Computed density and lattice parameter a for crystals of space group Fd-3m

For 7 crystals of space group Fd-3m, the density and lattice parameter a were calculated with rigid-ion Morse using LAMMPS 22 Jul 2025 and are given below. The column with the mean atomic mass follows from the formula alone.

\begin{tabular}{lrrr}
\hline
crystal & mean atomic mass (u) & density (g/cm³) & a (Å) \\
\hline
Gd2Sn2O7 & 60 & 7.5 & 10.573 \\
Sc2Sn2O7 & 40 & 5.4 & 10.232 \\
Sc2Ge2O7 & 32 & 5.0 & 9.712 \\
MgZnO2 & 30 & 5.4 & 8.408 \\
CaMgO2 & 24 & 3.5 & 9.044 \\
Sc2Si2O7 & 23 & 4.0 & 9.483 \\
SiO2 & 20 & 2.0 & 7.418 \\
\hline
\end{tabular}

In this set, SiO2 has the smallest lattice parameter a, 7.418 Å, and Gd2Sn2O7 the largest, 10.573 Å. In general, the lattice parameter a is larger where the mean atomic mass is higher. MgZnO2 and Sc2Si2O7 run against this tendency. The mean atomic mass is 30 u for MgZnO2 and 23 u for Sc2Si2O7, but the lattice parameter a of MgZnO2, 8.408 Å, is smaller than that of Sc2Si2O7, 9.483 Å.